Crystals of the NiAs type: band gap and maximum atomic spin moment

This table holds the band gap and maximum atomic spin moment of 7 crystals of the NiAs type. The numbers come from r2SCAN calculations run in VASP 6.6.1. We did not relax the structures with the same method. The relaxation was done before, with PBE.

| crystal | band gap (eV) | max. spin moment of an atom (μB) |
|---|---|---|
| MnSe | 1.006 | 4.3 |
| MnTe | 0.685 | 4.2 |
| MnS | 0.860 | 4.2 |
| CrPb | 0.000 | 3.7 |
| FeO | 0.000 | 3.5 |
| FeSb | 0.000 | 2.2 |
| NiO | 2.139 | 1.5 |

Going down a group gives this series: MnS 0.860 eV, MnSe 1.006 eV, MnTe 0.685 eV. The band gap shows no steady rise or fall. Band gap and maximum atomic spin moment seem unrelated in this set of crystals. Neither follows the other in a clear way.